**Young's modulus and minimum optical phonon frequency for a set of crystals that contain aluminium**

The Young's modulus and minimum optical phonon frequency given below were computed for 7 crystals that contain aluminium at the PET-OMat-S level, with UPET used for all runs.

| crystal | structure | Young's modulus (GPa) | min. optical phonon at Γ (cm⁻¹) |
|---|---|---|---|
| Al3CuPt | P3m1 | 163 | 108.93 |
| AlGa5As3P3 | Cm | 106 | 65.86 |
| AlGa5As2P4 | Cm | 112 | 62.70 |
| AlGaInAs3 | Imm2 | 82 | 56.67 |
| AlTlAsP | Cc | 78 | 45.43 |
| AlGa2In3As6 | P3m1 | 74 | 30.04 |
| AlIn7Sb2P6 | Pm | 69 | 27.24 |

On the whole, minimum optical phonon frequency increases along with Young's modulus: where the Young's modulus is higher, the minimum optical phonon frequency is usually higher too. A counterexample is given by AlGa5As2P4 and AlGa5As3P3. Although AlGa5As2P4 has the higher Young's modulus (112 GPa against 106 GPa), a lower minimum optical phonon frequency is obtained for it (62.70 cm⁻¹ against 65.86 cm⁻¹). In terms of Young's modulus, Al3CuPt comes out on top with 163 GPa, and AlIn7Sb2P6 at the bottom with 69 GPa.